Listed below are 12 crystals that contain nickel together with their density of states near the Fermi level, minimum optical phonon frequency and maximum zone-centre phonon frequency without LO shift. These values were obtained from PBEsol calculations in VASP.

| crystal | DOS within 0.2 eV of the Fermi level (states/eV per atom) | min. optical phonon at Γ (cm⁻¹) | max. phonon at Γ, no LO shift (cm⁻¹) |
|---|---|---|---|
| Ni2AuSn (Cmcm) | 0.53 | 48 | 233.0 |
| Al4Co2NiPt (P4/mmm) | 0.44 | 72 | 388.1 |
| Al7Ni (I4/mmm) | 0.32 | 82 | 365.2 |
| MgNi3B (Pm-3m) | 0.75 | 82 | 667.0 |
| NiAg (WC type) | 1.14 | 100 | 242.3 |
| Al3NiCu2 (P-3m1) | 0.21 | 110 | 331.9 |
| CdNi3C (Pm-3m) | 0.82 | 127 | 553.1 |
| TaAlNi2 (Heusler) | 0.58 | 128 | 303.4 |
| Al3Ni2Ru (P4/mmm) | 0.37 | 133 | 378.5 |
| NiCuIrRu (P4mm) | 0.87 | 136 | 265.1 |
| Al2NiCu (Heusler) | 0.23 | 143 | 317.6 |
| NiPdSi (half-Heusler) | 0.59 | 211 | 294.0 |

The highest density of states near the Fermi level in the table belongs to NiAg (1.14 states/eV per atom). The lowest belongs to Al3NiCu2 (0.21 states/eV per atom). The values of maximum zone-centre phonon frequency without LO shift do not follow those of density of states near the Fermi level in any recognizable pattern here. Separating the 6 crystals that contain aluminium from the rest gives mean densities of states near the Fermi level of 0.36 states/eV per atom and 0.78 states/eV per atom, respectively.